The table lists the distance to the site's neighbours, change in volume per atom and maximum gap near the Fermi level of 6 point defects in crystals that contain tin, calculated with PBE+D3(BJ) in VASP.

```
crystal     crystal structure                      defect  mean distance to neighbours (Å)  change in volume (%)  max. gap near the Fermi level (eV)
ZrSn2Se5S                P3m1  In-doped, cell of 36 atoms                             2.74                -0.232                                0.34
SnSeS                      Cm                    8.33% Bi                             2.80                 0.146                                0.50
ZrSn4Se2S8               P3m1                    8.33% Bi                             2.78                 0.902                                0.21
Sn3SeS5                  P3m1                       5% Cl                             2.76                 1.053                                0.56
Si5SnC6                    R3                      10% In                             2.16                 4.271                                1.92
ZrSnO4                  P-3m1   P-doped, cell of 24 atoms                             2.58                 7.081                                1.48
```

The smallest change in volume per atom belongs to In-doped ZrSn2Se5S (-0.232 %), the largest change in volume per atom to P-doped ZrSnO4 (7.081 %). Crystals with a larger change in volume per atom mostly have a larger maximum gap near the Fermi level as well. The tendency does not hold for ZrSn4Se2S8 with 8.33% Bi and In-doped ZrSn2Se5S. Although ZrSn4Se2S8 with 8.33% Bi has a larger change in volume per atom (0.902 % against -0.232 %), its maximum gap near the Fermi level is smaller than that of In-doped ZrSn2Se5S (0.21 eV against 0.34 eV).